### Calculated shear modulus and mean nearest-neighbour distance of crystals that contain zirconium

We report here the shear modulus and mean nearest-neighbour distance of 13 crystals that contain zirconium. Each value comes from a PBE+D3(BJ) calculation run in the unnamed code.

| crystal | structure | shear modulus (GPa) | mean nearest-neighbour distance (Å) |
|---|---|---|---|
| Zr2SeS3 | Cm | 27 | 2.5710 |
| Zr3PtSe8 | P-3m1 | 22 | 2.6231 |
| ZrHf2S6 | C2/m | 28 | 2.5411 |
| ZrHf2Se6 | P-3m1 | 27 | 2.6746 |
| ZrTe5 | Cmcm | 12 | 2.8934 |
| Zr2Te3Se | P3m1 | 14 | 2.8339 |
| Zr3Se4S2 | C2/m | 27 | 2.6109 |
| ZrSn3S8 | P-3m1 | 22 | 2.5783 |
| ZrSnS4 | P2/m | 22 | 2.5570 |
| ZrPtSe2S2 | P-3m1 | 33 | 2.5325 |
| ZrHfS4 | C2/m | 28 | 2.5424 |
| Zr2TeSeS2 | Pm | 23 | 2.6277 |
| ZrNb2SnS8 | P3m1 | 31 | 2.5171 |

The mean nearest-neighbour distance ranges from 2.5171 Å for ZrNb2SnS8 to 2.8934 Å for ZrTe5. There is a general tendency for the mean nearest-neighbour distance to be smaller in crystals whose shear modulus is higher. Against this trend, ZrHf2Se6 has a higher shear modulus than ZrSn3S8 (27 GPa versus 22 GPa), and still the mean nearest-neighbour distance of ZrHf2Se6 is larger: 2.6746 Å against 2.5783 Å.